Quantum ESPRESSO was used with PBEsol to calculate the formation energy and minimum direct gap of the 9 crystals of space group Pm tabulated below. The column giving mean atomic mass is obtained from each formula and is not an outcome of the calculations.

| crystal | formation energy (eV/atom) | mean atomic mass (u) | minimum direct gap (eV) |
|---|---|---|---|
| YAl2GaO6 | -2.7671 | 30.86 | 2.14 |
| MgZn4Cd3O8 | -1.4132 | 46.94 | 0.29 |
| MgCd3O4 | -1.4071 | 53.19 | 0.25 |
| Sc3BN4 | -1.3951 | 25.21 | 0.94 |
| YAl6GaN8 | -1.3006 | 27.04 | 3.25 |
| Al6GaInN8 | -1.1657 | 28.66 | 2.43 |
| AlGaB4N6 | -0.9109 | 18.67 | 2.75 |
| CrCuSO | -0.8259 | 40.90 | 0.48 |
| ZnGa2SnN4 | -0.2966 | 47.45 | 0.25 |

The mean minimum direct gap is 2.64 eV for the 4 crystals that contain aluminium and 0.44 eV for those that do not. There is a broad tendency for a higher mean atomic mass to go with a smaller minimum direct gap. Al6GaInN8 and Sc3BN4 go against this tendency. The mean atomic mass of Al6GaInN8 is higher (28.66 u compared with 25.21 u), but its minimum direct gap, at 2.43 eV, is larger than the 0.94 eV of Sc3BN4.